Computed values of the volume per atom, bulk modulus and maximum zone-centre phonon frequency without LO shift are given for 17 crystals of space group Pm that contain phosphorus. We used MACE-MPA-0 within MACE 0.3.16.

<table>
<tr><th>crystal</th><th>volume per atom (Å³)</th><th>bulk modulus (GPa)</th><th>max. phonon at Γ, no LO shift (cm⁻¹)</th></tr>
<tr><td>In4SbAs2P</td><td>30.43</td><td>50.0</td><td>281.1</td></tr>
<tr><td>Al4SbAs2P</td><td>23.93</td><td>75.8</td><td>382.2</td></tr>
<tr><td>Fe3Co3AsP2</td><td>11.26</td><td>187.1</td><td>400.0</td></tr>
<tr><td>Al2In2SbP3</td><td>25.40</td><td>67.8</td><td>362.6</td></tr>
<tr><td>Fe3Ni3AsP2</td><td>11.44</td><td>163.8</td><td>370.6</td></tr>
<tr><td>Al4Sb2AsP</td><td>25.51</td><td>65.9</td><td>383.4</td></tr>
<tr><td>ZrHfNiP</td><td>16.36</td><td>150.8</td><td>320.6</td></tr>
<tr><td>Al6As4PN</td><td>20.41</td><td>83.9</td><td>591.2</td></tr>
<tr><td>In6As5P</td><td>29.15</td><td>55.4</td><td>295.4</td></tr>
<tr><td>Fe3Ir3AsP2</td><td>13.28</td><td>204.3</td><td>375.9</td></tr>
<tr><td>InB3Sb2P2</td><td>18.38</td><td>59.4</td><td>564.4</td></tr>
<tr><td>FeCo4W3P4</td><td>11.67</td><td>249.7</td><td>414.9</td></tr>
<tr><td>Ga5InAs3P3</td><td>23.17</td><td>70.7</td><td>348.0</td></tr>
<tr><td>Fe3Rh3AsP2</td><td>13.06</td><td>187.5</td><td>368.4</td></tr>
<tr><td>Ta2NbPN2</td><td>13.53</td><td>161.1</td><td>404.8</td></tr>
<tr><td>MnCo4W3P4</td><td>11.76</td><td>212.7</td><td>410.1</td></tr>
<tr><td>Si3P2N2</td><td>14.00</td><td>62.1</td><td>576.8</td></tr>
</table>

Crystals with a higher bulk modulus tend to have a smaller volume per atom. The trend is not strict. Compare Al4SbAs2P with Si3P2N2. The bulk modulus is higher for Al4SbAs2P (75.8 GPa against 62.1 GPa). The volume per atom is larger for Al4SbAs2P (23.93 Å³ against 14.00 Å³).